**Calculated formation energy and volume per atom for crystals that contain phosphorus**

For 15 crystals that contain phosphorus, the formation energy and volume per atom were calculated with PBEsol, using VASP, and the results are collected in the following table.

| crystal | structure | formation energy (eV/atom) | volume per atom (Å³) |
|---|---|---|---|
| Cd2GeSnAsP3 | Pm | -0.004 | 24.6 |
| B4SbP3 | Amm2 | -0.111 | 13.1 |
| Ni3Sb2PBr | C2 | -0.181 | 17.1 |
| In8As5P3 | Pm | -0.190 | 27.2 |
| Ga6AsP2N3 | P3m1 | -0.212 | 15.8 |
| Pt2P | antifluorite | -0.261 | 15.4 |
| Hf3Sn3P5N3 | P-6 | -0.286 | 22.8 |
| TaW3Mo2B2P2 | Pm | -0.340 | 12.9 |
| BaHg2P2 | P-3m1 | -0.443 | 24.9 |
| LaWP3 | R-3c | -0.539 | 20.0 |
| AlGaPt10P2 | Pmmm | -0.567 | 14.8 |
| K4Mg4Sb3P | I4mm | -0.594 | 29.8 |
| Co2P | Pnma | -0.635 | 10.2 |
| HfPdSiP | P4/nmm | -0.768 | 15.4 |
| Li16Ta2P8O | R-3 | -0.821 | 15.7 |

The volume per atom ranges from 10.2 Å³ for Co2P to 29.8 Å³ for K4Mg4Sb3P. Knowing the volume per atom of a crystal in this table does not allow a reliable estimate of its formation energy. The volume per atom of Pt2P, 15.4 Å³, lies close to that of Li16Ta2P8O, 15.7 Å³. The formation energy, however, is -0.261 eV/atom for Pt2P and -0.821 eV/atom for Li16Ta2P8O.